We start from 11 crystals that contain potassium. For each of them the table gives the volume per atom and band gap, calculated at the PBE level with GPAW 26.7.0.

```
crystal               volume per atom (Å³)  band gap (eV)
K2ReI4Cl2 (I4/mmm)                   37.65          0.602
KAuS5 (Ibam)                         27.72          1.709
K4AgAuBi2 (C2/m)                     36.63          0.840
KGaBr3 (R3c)                         31.61          0.000
K2Se5 (P2_12_12_1)                   32.98          0.998
K2WBr3Cl3 (Fmm2)                     30.11          0.000
K2NaMnF6 (I4/mmm)                    15.20          0.580
CsK3Cd2Hg2Sb4 (Pm)                   37.62          0.000
KLaHf2O6 (Fm-3m)                     14.25          2.577
KNaSe (half-Heusler)                 32.94          2.037
KLiBr3 (R-3c)                        28.98          0.000
```

The volume per atom ranges from 14.25 Å³ for KLaHf2O6 to 37.65 Å³ for K2ReI4Cl2. For these crystals, the band gap and the volume per atom appear to vary independently of each other.